Listed below are 6 single layers that contain sulfur, each with its density of states at the Fermi level and mean nearest-neighbour distance, all calculated with PBE+D3(BJ) as implemented in VASP.

```
crystal     DOS at the Fermi level (states/eV per atom)  mean nearest-neighbour distance (Å)
NbSeS                                               1.0                               2.5118
GaTlTeS                                             0.3                               2.6042
NbPt2Se3S3                                          0.4                               2.4683
CdSiS3                                              0.3                               2.4193
TaS2                                                0.5                               2.4722
TiSnSe2S2                                           0.2                               2.5071
```

The density of states at the Fermi level is highest for NbSeS, at 1.0 states/eV per atom, and lowest for TiSnSe2S2, at 0.2 states/eV per atom. Within this set of crystals, the mean nearest-neighbour distance does not appear to depend on the density of states at the Fermi level in any systematic way.